The table lists elastic constant C33, maximum zone-centre phonon frequency without LO shift and transverse speed of sound for 9 crystals that contain sulfur, calculated with Stillinger-Weber in LAMMPS 22 Jul 2025.

\begin{tabular}{lrrrr}
\hline
crystal & structure & C33 (GPa) & max. phonon at Γ, no LO shift (cm⁻¹) & transverse speed of sound (km/s) \\
\hline
Hg5Te2Se2S & R3m & 78.20 & 325.12 & 1.420 \\
Hg2SeS & P6\_3mc & 93.52 & 338.27 & 1.632 \\
Hg5Se2S3 & I-4m2 & 82.52 & 344.37 & 1.655 \\
Hg3SeS2 & I-4m2 & 84.11 & 343.33 & 1.675 \\
Zn7Se5S2 & R3m & 121.90 & 454.74 & 2.453 \\
Zn5Te2SeS2 & I-4m2 & 102.54 & 425.02 & 2.570 \\
Zn2Cd2HgS5 & R3m & 130.46 & 446.69 & 2.592 \\
Cd2SeS & P-4m2 & 96.96 & 368.13 & 2.600 \\
CdZnS2 & P-4m2 & 106.83 & 449.95 & 2.714 \\
\hline
\end{tabular}

Maximum zone-centre phonon frequency without LO shift ranges from 325.12 cm⁻¹ for Hg5Te2Se2S to 454.74 cm⁻¹ for Zn7Se5S2. Crystals with a higher maximum zone-centre phonon frequency without LO shift mostly have a higher elastic constant C33 as well.

The tendency does not hold for Hg5Se2S3 and Hg2SeS. Despite a higher maximum zone-centre phonon frequency without LO shift (344.37 cm⁻¹ against 338.27 cm⁻¹), Hg5Se2S3 has a lower elastic constant C33, 82.52 GPa against 93.52 GPa. The 4 crystals that contain zinc have a mean maximum zone-centre phonon frequency without LO shift of 444.10 cm⁻¹. The others average 343.84 cm⁻¹.